Calculated density of states near the Fermi level and volume per atom of crystals of space group P4/mmm

The table lists the density of states near the Fermi level and volume per atom of 7 crystals of space group P4/mmm, calculated with LDA in VASP 6.6.1. Mean atomic masses follow from the formulas, not from the calculations.

| crystal | mean atomic mass (u) | DOS within 0.2 eV of the Fermi level (states/eV per atom) | volume per atom (Å³) |
|---|---|---|---|
| NiIr3 | 158.84 | 1.09 | 13.0 |
| FePt | 125.46 | 0.77 | 13.1 |
| Al3RhIr2 | 94.72 | 0.23 | 13.1 |
| Al2AsN | 35.72 | 0.17 | 13.3 |
| TiTaIr2 | 153.31 | 0.67 | 14.9 |
| Al4Ni2CuAg | 49.59 | 0.22 | 12.6 |
| ReMoO6 | 47.27 | 0.16 | 13.3 |

NiIr3 has the highest density of states near the Fermi level in the table (1.09 states/eV per atom), ReMoO6 the lowest density of states near the Fermi level (0.16 states/eV per atom). Where the density of states near the Fermi level is higher, the mean atomic mass is mostly higher as well. Against this, FePt has a higher density of states near the Fermi level than TiTaIr2 (0.77 states/eV per atom against 0.67 states/eV per atom) but a lower mean atomic mass (125.46 u against 153.31 u). Of the crystals, 3 contain aluminium. Their mean density of states near the Fermi level is 0.21 states/eV per atom, against 0.67 states/eV per atom for the rest.